**Films with (10-10) faces: work function, density of states near the Fermi level, surface energy and mean nearest-neighbour distance**

Listed below are 11 films with (10-10) faces with their work function, density of states near the Fermi level, surface energy and mean nearest-neighbour distance, as calculated with PBE in the unnamed plane-wave code.

\begin{tabular}{lrrrrrr}
\hline
crystal & crystal structure & film & work function (eV) & DOS within 0.2 eV of the Fermi level (states/eV per atom) & surface energy (J/m²) & mean nearest-neighbour distance (Å) \\
\hline
PtSn3Te8(10-10) & P-3m1 & 7.4 Å & 4.80 & 0.38 & 0.2 & 2.8460 \\
NbC(10-10) & NiAs type & 8.1 Å & 3.54 & 0.49 & 2.5 & 2.1841 \\
Co2NiSi6(10-10) & P-3m1 & 6.6 Å & 4.83 & 0.51 & 1.8 & 2.2864 \\
InSn(10-10) & NiAs type & 8.0 Å & 4.06 & 0.66 & 0.3 & 3.0685 \\
LaInPt(10-10) & P-62m & 13.4 Å & 2.93 & 0.78 & 1.0 & 2.9195 \\
Ti3Ta3Cu2Ru4(10-10) & P-3m1 & 7.6 Å & 3.96 & 0.86 & 2.3 & 2.5570 \\
TiCoSi(10-10) & P-62m & 20.9 Å & 3.91 & 0.88 & 2.8 & 2.4103 \\
Os(10-10) & hcp & 11.9 Å & 5.10 & 0.91 & 3.4 & 2.6659 \\
Ru(10-10) & hcp & 9.3 Å & 4.75 & 1.38 & 3.0 & 2.6212 \\
La2Sn(10-10) & P6\_3/mmc & 4.9 Å & 3.11 & 1.69 & 0.8 & 3.2638 \\
Pd(10-10) & hcp & 14.4 Å & 5.20 & 2.12 & 1.3 & 2.7293 \\
\hline
\end{tabular}

Os(10-10) showed the highest surface energy in the table (3.4 J/m²), while the lowest surface energy, 0.2 J/m², was found for PtSn3Te8(10-10). The crystals with the larger mean nearest-neighbour distance generally had the lower surface energy. An exception was Os(10-10): its mean nearest-neighbour distance of 2.6659 Å was larger than the 2.2864 Å of Co2NiSi6(10-10), yet its surface energy, 3.4 J/m², was higher than that of Co2NiSi6(10-10), 1.8 J/m². For the 3 crystals that contain tin, the mean surface energy came to 0.4 J/m². The remaining crystals averaged 2.3 J/m².